Computed band gap, density of states near the Fermi level and formation energy across crystals of space group P4_2/mnm

Calculations with PBEsol in VASP gave the band gap, density of states near the Fermi level and formation energy shown here. The set covers 9 crystals of space group P4_2/mnm.

| crystal | band gap (eV) | DOS within 0.2 eV of the Fermi level (states/eV per atom) | formation energy (eV/atom) |
|---|---|---|---|
| PdF2 | 0.0 | 0.77 | -1.04 |
| MnO2 | 0.0 | 0.25 | -1.74 |
| WS2 | 0.0 | 0.52 | -0.47 |
| NbO2 | 0.0 | 0.50 | -2.65 |
| RuO2 | 0.0 | 0.58 | -1.16 |
| Au2C | 0.0 | 0.74 | 1.37 |
| WSe2 | 0.0 | 0.62 | -0.10 |
| TcO2 | 0.0 | 0.62 | -1.57 |
| VO2 | 0.0 | 0.51 | -2.47 |

The formation energy spans from -2.65 eV/atom for NbO2 to 1.37 eV/atom for Au2C. In most cases, where the density of states near the Fermi level is higher, the formation energy is higher. TcO2 goes against this. Its density of states near the Fermi level is higher than that of WS2 (0.62 states/eV per atom against 0.52 states/eV per atom). Yet its formation energy is lower (-1.57 eV/atom against -0.47 eV/atom).